Listed below are 11 crystals that contain nitrogen together with their density and mean nearest-neighbour distance, as calculated in UPET 0.3.1 at the PET-OMat-S level. The column of mean atomic masses needs no calculation, since it comes straight from the formula.

```
crystal     structure  density (g/cm³)  mean atomic mass (u)  mean nearest-neighbour distance (Å)
ScGaBN3          P3m1             4.30                 27.92                               1.7906
Al3GaInBN6         Cm             4.62                 30.03                               1.8145
AlGa2N3            Pm             5.07                 34.74                               1.9280
Fe2N            P-3m1             7.30                 41.90                               1.9406
Ga5As2N3          R3m             5.62                 54.05                               2.0956
ZrV2N3          P-3m1             6.56                 39.19                               2.1253
ScTiN2           P4mm             4.77                 30.21                               2.1416
TaNbN2           P2/m            11.38                 75.47                               2.1530
GaInN2           R-3m             7.73                 53.14                               2.2146
Zr2CN            Pmmn             6.86                 52.12                               2.3098
InN          P6_3/mmc             7.92                 64.41                               2.3757
```

For the density, the extremes are TaNbN2 (11.38 g/cm³) and ScGaBN3 (4.30 g/cm³), the former being the highest and the latter the lowest. There is a tendency, rather than a strict rule, for a higher mean atomic mass to accompany a higher density. One case running against this is Ga5As2N3, whose mean atomic mass (54.05 u) exceeds that of Fe2N (41.90 u) while its density (5.62 g/cm³) is lower than that of Fe2N (7.30 g/cm³). Ga5As2N3 has heavier atoms than Fe2N and is nonetheless the less dense of the two. This is explained fully by the volume per atom, 15.972 Å³ for Ga5As2N3 compared with 9.528 Å³ for Fe2N, since density is mean atomic mass divided by that volume. The mean density is 5.47 g/cm³ among the 5 crystals that contain gallium and 7.46 g/cm³ among those that do not.